Summary of effective hole mass, band gap and volume per atom for crystals that contain lutetium

The table below lists the effective hole mass, band gap and volume per atom of 10 crystals that contain lutetium, calculated at the PBE level with VASP. With PBE, calculated band gaps tend to fall below measured values.

```
crystal,hole mass (mₑ),band gap (eV),volume per atom (Å³)
Rb2LaLuS4 (C2/m),0.668,2.4,28.8
LuScTa2Se8 (Cm),0.514,0.7,27.6
Lu4S5O (Cm),0.490,1.8,21.0
LuAlGa2S6 (R3),1.192,1.1,19.8
La3LuO6 (Pm),2.140,3.8,16.0
La2LuAlO6 (P3m1),2.529,2.5,14.2
RbLuTi2O6 (Amm2),1.596,2.5,12.5
LuTaO4 (Pc),2.574,3.6,12.3
LuGa2InO6 (R3),1.971,2.2,11.8
LuScAl2O6 (P4/mmm),0.697,1.8,9.8
```

The band gap ranges from 0.7 eV for LuScTa2Se8 to 3.8 eV for La3LuO6. A larger band gap tends to go with a larger effective hole mass, although not in every case. Rb2LaLuS4 and LuAlGa2S6 are an exception: the band gap of Rb2LaLuS4 is larger (2.4 eV against 1.1 eV), but its effective hole mass of 0.668 mₑ is smaller than that of LuAlGa2S6 (1.192 mₑ). Splitting the table, the 7 crystals that contain oxygen give a mean band gap of 2.6 eV and the others 1.4 eV.